## Crystals of space group P2/m and their degree of spin polarisation near the Fermi level, density of states near the Fermi level and net spin moment per atom

Here we collect the degree of spin polarisation near the Fermi level, density of states near the Fermi level and net spin moment per atom of 7 crystals of space group P2/m. The values come from calculations with PBE, run in CP2K 2026.2. The mean atomic mass is set by the formula of each crystal. The calculations do not affect it.

| crystal | mean atomic mass (u) | degree of spin polarisation (%) | DOS within 0.2 eV of the Fermi level (states/eV per atom) | net moment per atom (μB) |
|---|---|---|---|---|
| MnFe2CoPd2 | 73.1 | 63 | 0.808 | 2.011 |
| Co5Ru | 66.0 | 50 | 1.284 | 1.469 |
| Mn5Pd3Pt2 | 98.4 | 27 | 0.344 | 2.242 |
| MnCrB8 | 19.3 | 26 | 0.147 | 0.073 |
| MnMoB8 | 23.7 | 14 | 0.115 | 0.072 |
| MnWB8 | 32.5 | 12 | 0.123 | 0.067 |
| Ti2FeMo | 61.9 | 3 | 1.111 | 0.137 |

In most cases, a larger net spin moment per atom comes with a higher mean atomic mass. An exception is MnCrB8. Its net spin moment per atom of 0.073 μB is larger than the 0.067 μB of MnWB8. Its mean atomic mass of 19.3 u is lower than the 32.5 u of MnWB8. A mean net spin moment per atom of 0.071 μB holds for the 3 crystals that contain boron. The other crystals have a mean net spin moment per atom of 1.465 μB. Along MnCrB8 0.073 μB, MnMoB8 0.072 μB, MnWB8 0.067 μB, only one element is replaced, each time by the next one down its group. Each step lowers the net spin moment per atom. The smallest net spin moment per atom belongs to MnWB8 (0.067 μB). The largest belongs to Mn5Pd3Pt2 (2.242 μB).